Density and volume per atom for crystals that contain antimony

For a first look at crystals that contain antimony, the table shows the density and volume per atom of 11 of them, as calculated with PBEsol in the unnamed plane-wave code. One column is different from the rest: the mean atomic mass follows from the formula and is not a calculated result.

```
crystal	mean atomic mass (u)	density (g/cm³)	volume per atom (Å³)
SbH2 (fluorite)	41.3	5.83	11.74
InMoSbO6 (P2_12_12)	47.6	5.75	13.74
Mg3Sb2 (P-3m1)	63.3	4.08	25.75
Mn3Sb (Cu3Au type)	71.6	8.97	13.27
GaSb3 (I4/mmm)	108.8	7.45	24.25
InSb (P4/mmm)	118.3	6.99	28.10
InSb (P3_121)	118.3	6.45	30.44
GeSb4Te7 (P-3m1)	121.1	6.58	30.53
TmSb (rock salt)	145.3	8.18	29.50
Ba2BiSb2 (Immm)	145.4	6.80	35.50
PtSb (NiAs type)	158.4	12.76	20.61
```

Crystals with a higher mean atomic mass mostly have a larger volume per atom as well. Here is one case that does not fit: the mean atomic mass is 158.4 u for PtSb and 118.3 u for InSb (P3_121), while the volume per atom is 20.61 Å³ for PtSb and 30.44 Å³ for InSb (P3_121), so PtSb has the smaller volume per atom of the two. The largest volume per atom belongs to Ba2BiSb2 (35.50 Å³), and the smallest to SbH2 (11.74 Å³).